This table holds volume per atom and maximum atomic spin moment of 6 crystals that contain calcium, all worked out by calculation in the unnamed code with r2SCAN.

```
crystal            structure  volume per atom (Å³)  max. spin moment of an atom (μB)
CaLaRu2O6              Fm-3m                 12.11                             0.880
CaNiF3      cubic perovskite                 13.39                             1.244
Ca2LaRuO6                R-3                 14.03                             1.642
BaCaGaRuO6             F-43m                 12.08                             1.720
BaCaMn2O6             P4/mmm                 11.17                             2.476
CaCoF6                  R-3m                 11.68                             3.464
```

Broadly, as the maximum atomic spin moment rises here, the volume per atom falls. Ca2LaRuO6 goes against this. Its maximum atomic spin moment is larger than that of CaLaRu2O6 (1.642 μB against 0.880 μB), yet its volume per atom is larger (14.03 Å³ against 12.11 Å³). Ca2LaRuO6 has the largest volume per atom in the table, at 14.03 Å³, and BaCaMn2O6 the smallest, at 11.17 Å³. Not all of these crystals need be possible to make. Some of them exist only on paper, and calculations like these cannot tell which.